This table summarises the ionisation energy and band gap of 14 films with (100) faces. The values are not measured but were calculated with r2SCAN in VASP. Relaxation of the crystal structures was carried out in advance with PBE.

| crystal | crystal structure | film | ionisation energy (eV) | band gap (eV) |
|---|---|---|---|---|
| BiSbSe3(100) | Pnma | 17.4 Å | 5.535 | 1.2 |
| YSc5N6(100) | C2/m | 13.8 Å | 3.936 | 0.4 |
| SnO2(100) | Pbcn | 9.6 Å | 8.281 | 1.4 |
| VAlO4(100) | I-4m2 | 7.4 Å | 8.388 | 1.6 |
| GaIn2Sb2As(100) | Imm2 | 8.9 Å | 4.835 | 1.0 |
| CsClO3(100) | Pmn2_1 | 9.8 Å | 6.535 | 5.8 |
| Al2GaAs3(100) | – | 8 Å, As at the surface | 5.530 | 1.5 |
| TiSiO4(100) | Cmmm | 9.4 Å | 7.850 | 1.0 |
| AgInTe2(100) | P-42_1m | 14.7 Å | 5.353 | 1.1 |
| AuPS4(100) | I-4 | 9.8 Å | 6.137 | 0.8 |
| RbAlO2(100) | Pna2_1 | 8.5 Å | 3.277 | 2.9 |
| ZrO2(100) | P4_2/nmc | 9.1 Å | 5.300 | 3.3 |
| Cd3Hg2Te4Se(100) | I-4m2 | 4.6 Å | 5.474 | 1.7 |
| Cd3Se2S(100) | Imm2 | 6.5 Å | 5.992 | 1.9 |

Comparing the ionisation energy with the band gap across the table reveals no consistent pattern.